Results for crystals that contain scandium: effective hole mass and band gap

Here are the effective hole mass and band gap I got for 14 crystals that contain scandium. All values were calculated in the unnamed plane-wave code with r2SCAN+D3(BJ)-ATM.

| crystal | hole mass (mₑ) | band gap (eV) |
|---|---|---|
| LaSc2BiO6 (R3) | 5.8 | 3.4 |
| ScIn5N6 (P31m) | 0.4 | 1.0 |
| Sc3Al3In5BN12 (P31m) | 0.9 | 1.4 |
| ScBN2 (R-3m) | 0.5 | 0.5 |
| LiScO2 (P6_3/mmc) | 1.2 | 4.4 |
| Sc7InN8 (C2/m) | 0.4 | 0.8 |
| Sc3GaO6 (R3) | 1.4 | 4.9 |
| Sc2AlGaN4 (Cm) | 0.5 | 1.4 |
| ScHfTaO6 (P4_2nm) | 2.1 | 4.0 |
| Sc3Al3Ga3In2BN12 (P3) | 0.8 | 2.1 |
| ScNbO4 (P-4m2) | 1.3 | 2.3 |
| LaScAl2O6 (P4/mmm) | 0.9 | 2.4 |
| YScTa2O8 (P2) | 2.5 | 4.7 |
| YSc2AlN4 (Cm) | 0.5 | 0.8 |

There was a general tendency for a larger effective hole mass to go with a larger band gap. LaSc2BiO6 and Sc3GaO6 did not fit this. The effective hole mass of LaSc2BiO6 was larger (5.8 mₑ against 1.4 mₑ), but its band gap was smaller, 3.4 eV against 4.9 eV. Sc3GaO6 had the largest band gap in the table (4.9 eV), and ScBN2 had the smallest band gap (0.5 eV). Taking only the 7 crystals that contain oxygen, I got a mean band gap of 3.7 eV. The others gave a mean of 1.1 eV.